Using the unnamed code at the r2SCAN+rVV10 level, we have calculated the band gaps of 15 crystals of two elements. The results are collected in the table below. The mean atomic mass listed in the table is obtained from the composition alone and not from the calculations.

```
crystal            band gap (eV)  mean atomic mass (u)
AlIr (CsCl type)            0.00                109.60
FeGe2 (I4/mcm)              0.00                 67.03
SnSe (Fm-3m)                0.38                 98.84
TiBr3 (P-1)                 0.46                 71.89
HgTe (P3_121)               0.68                164.09
BaTe (CsCl type)            1.11                132.47
HgO (P3_221)                1.58                108.29
BeI2 (CdI2 type)            2.80                 87.60
CsH (CsCl type)             3.13                 66.96
TeO2 (P4_12_12)             3.43                 53.20
TeO2 (P2_12_12_1)           3.46                 53.20
MgO (CsCl type)             3.52                 20.15
MgH2 (CdCl2 type)           3.88                  8.77
KI (CsCl type)              4.07                 83.00
Al2O3 (R-3)                 6.89                 20.39
```

In broad terms, the band gap tends to be smaller where the mean atomic mass is higher. One exception is HgO relative to FeGe2. The mean atomic mass is 108.29 u for HgO and 67.03 u for FeGe2, but the band gap of HgO, 1.58 eV, is larger than the 0.00 eV of FeGe2. FeGe2 and CsH have nearly the same mean atomic mass (67.03 u and 66.96 u) but clearly different values of the band gap (0.00 eV and 3.13 eV).